Using SevenNet 0.13.0 and SevenNet-l3i5, the volume per atom and density were calculated for 8 crystals that contain copper, as listed in the table below.

| crystal | volume per atom (Å³) | density (g/cm³) |
|---|---|---|
| TiCu7 (Fm-3m) | 12.495 | 8.2 |
| Cu3Pt (Fm-3m) | 12.736 | 12.6 |
| Zn2Cu (cubic Laves) | 13.825 | 7.8 |
| AlCu6Bi (P-6m2) | 14.534 | 8.8 |
| Al5CuW2 (P4/mmm) | 14.734 | 8.0 |
| Ca3Cu2Cl2O4 (I4/mmm) | 14.875 | 3.9 |
| NiCuSe2 (P3m1) | 19.005 | 6.1 |
| KCuCl3 (cubic perovskite) | 22.811 | 3.0 |

Of all the crystals listed, Cu3Pt comes out with the highest density (12.6 g/cm³), while KCuCl3 has the lowest (3.0 g/cm³). The density mostly falls as the volume per atom rises.

Cu3Pt and TiCu7 go against this: Cu3Pt has a volume per atom of 12.736 Å³ and TiCu7 one of 12.495 Å³, but the density is 12.6 g/cm³ for Cu3Pt and 8.2 g/cm³ for TiCu7, so that of Cu3Pt is higher. Although each atom in Cu3Pt takes up more room than in TiCu7, Cu3Pt still has the higher density. Its mean atomic mass is 96 u, compared with 62 u for TiCu7, and because density is mass per atom divided by volume per atom, that difference in mass decides the matter. TiCu7 and Cu3Pt have nearly the same volume per atom (12.495 Å³ and 12.736 Å³) but clearly different densities (8.2 g/cm³ and 12.6 g/cm³).